## Calculated minimum direct gaps of crystals of three elements

We calculate the minimum direct gaps of 14 crystals of three elements with PBEsol, using ABINIT, and collect the results in the table below. All calculations use geometries relaxed beforehand with PBE. The mean atomic mass is not a result of the calculations. It follows directly from the formula.

```json
[
  {"crystal": "BaTiO3", "structure": "R3m", "mean atomic mass (u)": 46.64, "minimum direct gap (eV)": 3.0},
  {"crystal": "ScInO3", "structure": "R3c", "mean atomic mass (u)": 41.55, "minimum direct gap (eV)": 2.6},
  {"crystal": "LaLuS3", "structure": "P3m1", "mean atomic mass (u)": 82.01, "minimum direct gap (eV)": 2.2},
  {"crystal": "ScBiO3", "structure": "P4mm", "mean atomic mass (u)": 60.39, "minimum direct gap (eV)": 2.1},
  {"crystal": "NaAuF4", "structure": "I4/mcm", "mean atomic mass (u)": 49.33, "minimum direct gap (eV)": 1.9},
  {"crystal": "LuNbO4", "structure": "P-4m2", "mean atomic mass (u)": 55.31, "minimum direct gap (eV)": 1.9},
  {"crystal": "KAuS5", "structure": "Ibam", "mean atomic mass (u)": 56.62, "minimum direct gap (eV)": 1.7},
  {"crystal": "YGaN2", "structure": "P-4m2", "mean atomic mass (u)": 46.66, "minimum direct gap (eV)": 1.6},
  {"crystal": "GaInO3", "structure": "R3c", "mean atomic mass (u)": 46.51, "minimum direct gap (eV)": 1.5},
  {"crystal": "TiSi3O8", "structure": "P2/m", "mean atomic mass (u)": 21.68, "minimum direct gap (eV)": 1.2},
  {"crystal": "AgAuF4", "structure": "I4/mcm", "mean atomic mass (u)": 63.47, "minimum direct gap (eV)": 1.1},
  {"crystal": "Al2InN3", "structure": "P3m1", "mean atomic mass (u)": 35.13, "minimum direct gap (eV)": 1.0},
  {"crystal": "TaNb3N4", "structure": "Pmm2", "mean atomic mass (u)": 64.46, "minimum direct gap (eV)": 0.6},
  {"crystal": "Zn2TeSe", "structure": "R3m", "mean atomic mass (u)": 84.33, "minimum direct gap (eV)": 0.4}
]
```

Of all entries, BaTiO3 shows the largest minimum direct gap (3.0 eV) and Zn2TeSe the smallest (0.4 eV). The mean atomic mass and the minimum direct gap show no clear relation in this table. BaTiO3 and YGaN2 have nearly the same mean atomic mass (46.64 u and 46.66 u) but clearly different minimum direct gaps: 3.0 eV and 1.6 eV.